# Crystals of space group P2_12_12_1: formation energy and band gap

The table below lists the calculated formation energy and band gap of 7 crystals of space group P2_12_12_1. All values were obtained with PBE in GPAW. The band gaps given by PBE generally fall below the measured ones.

```
crystal,formation energy (eV/atom),band gap (eV)
TeO2,-1.0298,2.9
Cs2Se5,-0.6310,1.1
Rb2Se5,-0.5967,1.1
K2Se5,-0.5841,1.0
PdAsBr,-0.1795,0.0
PdPBr,-0.1790,0.1
Ag2Se,-0.0646,0.0
```

The spread in formation energy is bounded by TeO2, at -1.0298 eV/atom, and Ag2Se, at -0.0646 eV/atom. The table points to an inverse tendency: the band gap mostly declines as the formation energy grows. The tendency does not hold everywhere. For PdPBr, the formation energy is -0.1790 eV/atom, above the -0.1795 eV/atom of PdAsBr, but the band gap of PdPBr, 0.1 eV, is larger than that of PdAsBr, 0.0 eV. The formation energy decreases without interruption in the series K2Se5 -0.5841 eV/atom, Rb2Se5 -0.5967 eV/atom, Cs2Se5 -0.6310 eV/atom, in which one element descends through its group.